### Birefringence and effective electron mass for a set of crystals of space group P4mm

The table lists the birefringence and effective electron mass of 14 crystals of space group P4mm, calculated with PBEsol in VASP.

| crystal | birefringence, extraordinary less ordinary index | electron mass (mₑ) |
|---|---|---|
| ZrHfPb2O6 | -0.076 | 0.319 |
| Sr2ZrTiO6 | -0.081 | 0.630 |
| SrZrO3 | -0.019 | 0.578 |
| Ba2TiSnO6 | -0.058 | 0.510 |
| PbZrO3 | -0.073 | 0.328 |
| Ba2BrClF2 | -0.020 | 0.527 |
| CsKHCl | -0.040 | 0.842 |
| SrHfO3 | -0.002 | 0.571 |
| ZrTiPb2O6 | -0.085 | 0.824 |
| BaSrCu2S2F2 | -0.429 | 0.515 |
| KNbO3 | -0.218 | 0.391 |
| Cs2LiAgCl4 | -0.034 | 0.384 |
| SnPbO3 | -0.085 | 0.265 |
| ZrTiGe2O6 | -0.079 | 0.441 |

The effective electron mass does not rise or fall with the birefringence in any consistent manner here. Of the crystals in the table, SrHfO3 has the highest birefringence (-0.002) and BaSrCu2S2F2 has the lowest birefringence (-0.429). Among the crystals, 3 contain barium. Their mean birefringence is -0.169, while the other crystals have a mean of -0.072.